Computed values for films that contain calcium: surface energy and mean nearest-neighbour distance

Using PET-MAD-S 1.6 as implemented in UPET 0.3.1, the surface energy and mean nearest-neighbour distance were computed for 15 films that contain calcium. The table summarizes these values.

| crystal | crystal structure | film | surface energy (J/m²) | mean nearest-neighbour distance (Å) |
|---|---|---|---|---|
| SrCaBr4(11-20) | R-3m | 5.2 Å | 0.2 | 2.92 |
| CaV2O6(010) | C2/m | 3.7 Å | 0.4 | 1.75 |
| CaF2(111) | fluorite | 12.6 Å | 0.5 | 2.34 |
| CaAg(010) | Cmcm | 22.8 Å | 0.5 | 3.00 |
| CaWO4(001) | I4_1/a | 11.5 Å | 0.6 | 1.88 |
| CaZnF4(001) | I4_1/a | 5.6 Å | 0.6 | 1.97 |
| SrCa2F6(100) | I4/mmm | 3.9 Å | 0.6 | 2.26 |
| CaCdAu2(110) | Heusler | 4.9 Å | 0.7 | 2.91 |
| CaGa2Sb2(11-20) | R-3m | 8.7 Å | 0.7 | 2.67 |
| Ca2In(010) | Pnma | 10.6 Å | 0.7 | 3.31 |
| BaCa2F6(010) | Immm | 8.7 Å | 1.0 | 2.42 |
| CaAl2Si2(11-20) | P-3m1 | 8.3 Å | 1.0 | 2.58 |
| CaTiO3(001) | Pnma | 5.3 Å | 1.1 | 1.93 |
| CaGaN(100) | P4/nmm | 8.8 Å | 1.2 | 2.00 |
| CaPdBN(100) | P4/nmm | 5.6 Å | 1.4 | 1.82 |

In this table, the mean nearest-neighbour distance and the surface energy show no clear relation to each other. Among the crystals in the table, Ca2In(010) has the largest mean nearest-neighbour distance, at 3.31 Å, and CaV2O6(010) the smallest, at 1.75 Å.